This table gives calculated formation energy, density and mean nearest-neighbour distance for 14 crystals of space group Pmmn. The method is PBE, and the calculations were done in the unnamed plane-wave code.

```
crystal,formation energy (eV/atom),density (g/cm³),mean nearest-neighbour distance (Å)
Hf2SiC,-0.65,10.43,2.3503
ZrHfN2,-1.66,10.34,2.2763
Ag3Sn,-0.02,9.46,2.9857
HfSnO4,-2.43,8.56,2.0529
ZrHfO4,-3.40,8.05,2.0733
SrLaPd4Ge4,-0.77,7.77,2.6936
HfTiO4,-3.11,7.44,1.9797
NiSi,-0.45,6.16,2.3542
Zr2SiC,-0.69,5.68,2.3787
BaSrO4,-1.87,5.10,1.8867
CoNiSi4,-0.45,4.90,2.3119
CaCo2O4,-1.65,4.80,1.9689
NaSbSe2,-0.63,4.78,2.8618
Ti2SiC,-0.59,4.23,2.1881
```

Crystals with a higher formation energy tend to have a larger mean nearest-neighbour distance as well. CoNiSi4 and SrLaPd4Ge4 go against this. Although CoNiSi4 has the higher formation energy of the two (−0.45 eV/atom and −0.77 eV/atom), its mean nearest-neighbour distance of 2.3119 Å is smaller than the 2.6936 Å of SrLaPd4Ge4.

At one end of the mean nearest-neighbour distance column stands Ag3Sn with 2.9857 Å. At the other end stands BaSrO4 with 1.8867 Å. Consider Ti2SiC 2.1881 Å, Zr2SiC 2.3787 Å, Hf2SiC 2.3503 Å. Going down the group, the mean nearest-neighbour distance changes without a single direction.